Band gap, surface energy and density of states near the Fermi level for a set of films that contain aluminium

This table collects calculated band gap, surface energy and density of states near the Fermi level for 9 films that contain aluminium. The calculations were carried out in the unnamed plane-wave code with LDA.

```
crystal           crystal structure    film  band gap (eV)  surface energy (J/m²)  DOS within 0.2 eV of the Fermi level (states/eV per atom)
Al5Ag(001)                     P2/m  13.9 Å          0.000                   0.98                                                        0.4
Al3GaIn2As6(100)               C2/m  20.4 Å          0.000                   0.69                                                        0.4
AlCu(010)                      C2/m   4.0 Å          0.000                   1.53                                                        0.4
Al2CoNi(110)                 P4/mmm   9.9 Å          0.000                   2.14                                                        0.6
TiAlO3(11-20)                   R3c   4.9 Å          0.000                   1.67                                                        0.3
Al6CuIrMo(100)                 I4mm   8.0 Å          0.000                   1.53                                                        0.5
AlGaBiAs(11-20)                 R3m   6.3 Å          0.000                   0.57                                                        0.2
HfAl3(100)                   I4/mmm   3.9 Å          0.000                   1.97                                                        0.6
Al2CoCu(010)                   Cmmm   5.6 Å          0.000                   2.23                                                        0.8
```

Of the crystals in the table, Al2CoCu(010) has the highest surface energy (2.23 J/m²) and AlGaBiAs(11-20) has the lowest surface energy (0.57 J/m²). The data suggest that the surface energy tends to increase with the density of states near the Fermi level, even if not every crystal follows this. One exception concerns Al5Ag(001) and TiAlO3(11-20). The density of states near the Fermi level is higher for Al5Ag(001) (0.4 states/eV per atom) than for TiAlO3(11-20) (0.3 states/eV per atom), while the surface energy of Al5Ag(001), at 0.98 J/m², is lower than that of TiAlO3(11-20), at 1.67 J/m².